**Mean nearest-neighbour distance and density for a set of crystals that contain tin**

Below you will find 10 crystals that contain tin, together with their mean nearest-neighbour distance and density. These numbers were calculated using UPET and PET-MAD-S 1.6. Bear in mind that the mean atomic mass needs no calculation of this kind, since it comes straight from the formula.

| crystal | mean atomic mass (u) | mean nearest-neighbour distance (Å) | density (g/cm³) |
|---|---|---|---|
| SnSb (P6/mmm) | 120.23 | 3.0681 | 7.1 |
| Li2In3Sn2Pb (Pmmm) | 100.37 | 3.1726 | 6.9 |
| SnPbTeS (R3m) | 121.39 | 3.0177 | 6.8 |
| MgSn4Te4Se (I4mm) | 108.85 | 3.0028 | 5.9 |
| Sn3Se2S (Cmmm) | 91.02 | 2.9546 | 5.7 |
| Sn3Se2S (Cmcm) | 91.02 | 2.7698 | 5.6 |
| Sn2SeS (Pmn2_1) | 87.11 | 2.6931 | 5.4 |
| SnBiSbS4 (I-4m2) | 82.53 | 2.7753 | 5.4 |
| SiGe4Sn (P3m1) | 72.89 | 2.4673 | 5.0 |
| Si4SnC3 (Pm) | 33.39 | 1.8597 | 4.1 |

In most cases, a crystal whose density is higher also has a larger mean nearest-neighbour distance. Not every pair follows this. The mean nearest-neighbour distance of SnSb (3.0681 Å) is smaller than that of Li2In3Sn2Pb (3.1726 Å), even though SnSb has a higher density, 7.1 g/cm³ against 6.9 g/cm³. The highest density in this table is that of SnSb, 7.1 g/cm³, while the lowest is that of Si4SnC3, 4.1 g/cm³.